The table below lists the surface energy and mean nearest-neighbour distance of 11 films with (11-20) faces that contain arsenic, which I calculated with PET-OMat-S in UPET.

```
crystal,crystal structure,film,surface energy (J/m²),mean nearest-neighbour distance (Å)
In2AsN(11-20),P3m1,3.9 Å,0.215,2.21
Al3Ga2AsP4(11-20),R3m,3.9 Å,0.619,2.32
FeNiAs4(11-20),R-3m,6.1 Å,0.577,2.40
Al2GaAs3(11-20),P3m1,10.0 Å,0.663,2.46
AlGaInAs3(11-20),P3m1,10.3 Å,0.515,2.50
Al3GaBiAs3(11-20),R3m,8.3 Å,0.477,2.51
AlInAs2(11-20),R3m,12.5 Å,0.515,2.52
GaInAs2(11-20),R3m,6.3 Å,0.486,2.53
Mg2AsI(11-20),R3m,4.5 Å,0.239,2.58
CaAl2GaAs(11-20),P3m1,8.5 Å,0.651,2.65
SrAgAs(11-20),P6_3/mmc,4.4 Å,0.678,2.78
```

I could not see any clear link between the surface energy and the mean nearest-neighbour distance in these results. The lowest surface energy belonged to In2AsN(11-20) (0.215 J/m²) and the highest surface energy to SrAgAs(11-20) (0.678 J/m²).